The mean nearest-neighbour distance, formation energy and density of 14 crystals that contain bismuth were computed at the r2SCAN level with GPAW. The table below gives the results. Unlike the other columns, the mean atomic mass came from the formula rather than from the calculations.

```
crystal                mean nearest-neighbour distance (Å)  mean atomic mass (u)  formation energy (eV/atom)  density (g/cm³)
Au2Bi (cubic Laves)                                   3.01                 201.0                      0.0182             15.3
TaNbBi2 (Cm)                                          2.87                 173.0                      0.3836             12.5
ZrCoBi (half-Heusler)                                 2.68                 119.7                     -0.4514             10.1
CuPdSnBi (P3m1)                                       2.69                 124.4                     -0.1605              9.9
Bi2O3 (P2_1/c)                                        2.15                  93.2                     -1.2744              9.2
AlBiO3 (R-3c)                                         2.01                  56.8                     -2.2028              8.7
LuAl2BiO6 (Fm-3m)                                     2.01                  53.4                     -2.7497              8.6
Si3Bi5 (Pm-3m)                                        3.03                 141.1                      0.4870              8.4
NaBi (P4/mmm)                                         3.39                 116.0                     -0.3776              6.8
Ba2NbBiO6 (Amm2)                                      2.14                  67.3                     -2.6017              6.6
CdBiS2Br (C2/m)                                       2.65                  93.1                     -0.7643              6.1
SrBi2Se6 (P-31m)                                      2.74                 108.8                     -0.4790              5.7
Na3Bi (Fm-3m)                                         3.29                  69.5                     -0.4916              4.2
K4ZnBi2 (C222_1)                                      3.16                  91.4                     -0.4909              3.7
```

A higher mean atomic mass tended to go with a higher formation energy. Au2Bi and Si3Bi5 went against this tendency. Au2Bi had the higher mean atomic mass (201.0 u against 141.1 u), yet its formation energy (0.0182 eV/atom) was lower than that of Si3Bi5 (0.4870 eV/atom). Averaged over the 4 crystals that contain oxygen, the formation energy was -2.2071 eV/atom, against -0.2326 eV/atom for the rest.